**Calculated c-axis product of resistivity and mean free path, basal-plane Drude plasma energy and mean nearest-neighbour distance of crystals of two elements**

The table below lists the calculated c-axis product of resistivity and mean free path, basal-plane Drude plasma energy and mean nearest-neighbour distance of 10 crystals of two elements. All values were obtained with PBE+rVV10L in VASP.

```
crystal  structure  c-axis product of resistivity and mean free path (×10⁻¹⁶ Ω m²)  basal-plane Drude plasma energy (eV)  mean nearest-neighbour distance (Å)
MoB2        P6/mmm                                                             4.7                                   7.9                               1.9681
TaB2        P6/mmm                                                             5.7                                   8.9                               2.0057
NbB2        P6/mmm                                                             5.9                                   8.3                               2.0090
AlCu        P4/mmm                                                             6.4                                   7.7                               2.6176
AlNi     CsCl type                                                             7.4                                   7.1                               2.4990
NbC        WC type                                                             8.3                                   5.5                               2.2711
TiAl        P4/mmm                                                            10.6                                   5.0                               2.8183
NbP        WC type                                                            32.8                                   1.9                               2.5402
TaAl3       I4/mmm                                                            38.2                                   1.9                               2.7239
NbN        WC type                                                            80.5                                   1.6                               2.2303
```

- At the upper end of the c-axis product of resistivity and mean free path column stands NbN with 80.5 ×10⁻¹⁶ Ω m². At the lower end stands MoB2 with 4.7 ×10⁻¹⁶ Ω m².
- There is a general tendency for the basal-plane Drude plasma energy to be lower in crystals whose c-axis product of resistivity and mean free path is larger.
- Not every pair follows the rule. For TaB2 the c-axis product of resistivity and mean free path is 5.7 ×10⁻¹⁶ Ω m² and for MoB2 it is 4.7 ×10⁻¹⁶ Ω m², yet the basal-plane Drude plasma energy of TaB2 (8.9 eV) is higher than that of MoB2 (7.9 eV).
- The 3 crystals that contain boron have a mean c-axis product of resistivity and mean free path of 5.4 ×10⁻¹⁶ Ω m², the others one of 26.3 ×10⁻¹⁶ Ω m².